The net spin moment per atom outside the frozen 4f shells and band gap on the k-point mesh in the following table are calculated values. They were obtained with r2SCAN in VASP 6.6.1 for 6 crystals that contain vanadium. For the structure relaxation, PBE+U was used, which is not the method behind the values shown here. A gap below 0.1 eV counts as zero. Unlike the other columns, the mean atomic mass comes straight from the formula and not from the calculations.

```
crystal            mean atomic mass (u)  net moment per atom, without frozen 4f (μB)  gap on the k-point mesh (eV)
Ho2V2O7 (Fd-3m)                   49.43                                          0.2                          0.00
DyV3B4O12 (R32)                   27.53                                          0.1                          0.00
HoVO3 (Pnma)                      52.77                                          0.0                          0.73
Tb2VMnO6 (P2_1/c)                 51.97                                          0.0                          0.47
ErVO4 (I4_1/amd)                  47.03                                          0.0                          3.06
TbVO4 (I4_1/amd)                  45.64                                          0.0                          3.08
```

In most cases, the crystals whose net spin moment per atom outside the frozen 4f shells is larger are those whose band gap on the k-point mesh is smaller.